## Calculated effective hole mass and minimum optical phonon frequency of crystals of space group P6_3/mmc

Below are 9 crystals of space group P6_3/mmc with their effective hole mass and minimum optical phonon frequency. All values are calculated, with PBE in VASP.

```
crystal   hole mass (mₑ)  min. optical phonon at Γ (cm⁻¹)
GaN                0.328                          -353.59
PbClF              1.056                            22.66
CsMgCl3            2.320                            30.05
Zn2In2O5           2.465                            32.52
LiCuS              0.294                            38.38
GaBiO3             1.314                            47.16
LiNbO2             0.687                            65.08
YGaO3              1.185                            91.15
YAlO3              1.220                           110.18
```

The minimum optical phonon frequency ranges from -353.59 cm⁻¹ for GaN to 110.18 cm⁻¹ for YAlO3. The minimum optical phonon frequency and the effective hole mass do not appear to be related in any clear way here. Separating out the 5 crystals that contain oxygen gives a mean minimum optical phonon frequency of 69.22 cm⁻¹ for them and -65.62 cm⁻¹ for the rest. In the phonon table, negative frequencies stand for imaginary ones. An imaginary frequency means that the structure is not stable in this form.